We calculated the maximum atomic spin moment, distance to the site's neighbours and change in volume per atom of 8 point defects in crystals that contain tin with PBEsol, using the unnamed code. The table collects the results.

```
crystal     crystal structure                      defect  max. spin moment of an atom (μB)  mean distance to neighbours (Å)  change in volume (%)
AuSn                NiAs type  Cr-doped, cell of 32 atoms                               3.2                             2.78                  −1.0
SnS2                    Fd-3m  Mo-doped, cell of 48 atoms                               1.1                             2.43                  −0.3
MnSnO3                    R3c  Bi-doped, cell of 40 atoms                               3.9                             2.32                   1.1
Cu2ZnSnS4                 I-4   W-doped, cell of 32 atoms                               0.9                             2.30                  −1.3
ZnAg2SnS4               I-42m   V-doped, cell of 32 atoms                               0.9                             2.22                  −2.1
Sr4SnO6                  R-3c  Ga-doped, cell of 44 atoms                               0.1                             2.06                  −1.3
BeAg2SnSe4                I-4  Cl-doped, cell of 32 atoms                               0.2                             2.00                   0.7
SnSiO4                 C222_1  Sb-doped, cell of 24 atoms                               0.2                             1.99                   1.3
```

Between the distance to the site's neighbours and the change in volume per atom there is no clear pattern here. The distance to the site's neighbours of Bi-doped MnSnO3 is 2.32 Å, that of W-doped Cu2ZnSnS4 2.30 Å, close to each other. Yet the change in volume per atom is 1.1 % for Bi-doped MnSnO3 and −1.3 % for W-doped Cu2ZnSnS4.